### Crystals of space group P4/nmm that contain arsenic: lattice parameter a, elastic constant C44 and elastic constant C33 from calculations

For 17 crystals of space group P4/nmm that contain arsenic we calculated the lattice parameter a, elastic constant C44 and elastic constant C33 with PET-OMat-S in UPET, and the table collects the results.

\begin{tabular}{lrrr}
\hline
crystal & a (Å) & C44 (GPa) & C33 (GPa) \\
\hline
CoRuAs & 3.654 & 66 & 398.15 \\
Co2As & 3.573 & 18 & 356.99 \\
ThAsTe & 4.309 & 41 & 111.51 \\
LaZn2AlAs & 4.575 & 28 & 106.55 \\
NaZnAs & 4.203 & 20 & 60.36 \\
LiBeAs & 3.745 & 40 & 103.80 \\
LaZn2SnAs & 4.818 & 10 & 87.48 \\
LiMgAs & 3.960 & 48 & 95.45 \\
SrAg2As2 & 4.468 & 18 & 89.94 \\
MnAgAs & 3.847 & 1 & 91.05 \\
NaMgAs & 4.426 & 15 & 60.61 \\
KMgAs & 4.588 & 13 & 37.82 \\
NbSiAs & 3.514 & 84 & 292.43 \\
MnAuAs & 3.779 & 3 & 120.12 \\
CuAuAs & 4.115 & 6 & 169.58 \\
CoWAs & 3.649 & 72 & 353.83 \\
NaTiAs & 4.195 & 21 & 61.32 \\
\hline
\end{tabular}

If you sort by elastic constant C33, the lattice parameter a tends to drop as you go along. It is a tendency, not a strict rule. One pair that breaks the pattern is LaZn2AlAs and NaTiAs. The elastic constant C33 of LaZn2AlAs is 106.55 GPa and that of NaTiAs is 61.32 GPa, yet the lattice parameter a of LaZn2AlAs, 4.575 Å, is larger than the 4.195 Å of NaTiAs. The same thing happens with ThAsTe and MnAgAs. ThAsTe has a higher elastic constant C33 than MnAgAs (111.51 GPa versus 91.05 GPa), and still its lattice parameter a is larger, 4.309 Å compared with 3.847 Å. Averaged over the 3 crystals that contain cobalt, the elastic constant C33 is 369.66 GPa. Over the remaining crystals it is 106.29 GPa. Going down a group gives a clean trend here: LiMgAs 95.45 GPa, NaMgAs 60.61 GPa, KMgAs 37.82 GPa. The elastic constant C33 goes down each time. The elastic constant C33 is highest for CoRuAs (398.15 GPa) and lowest for KMgAs (37.82 GPa).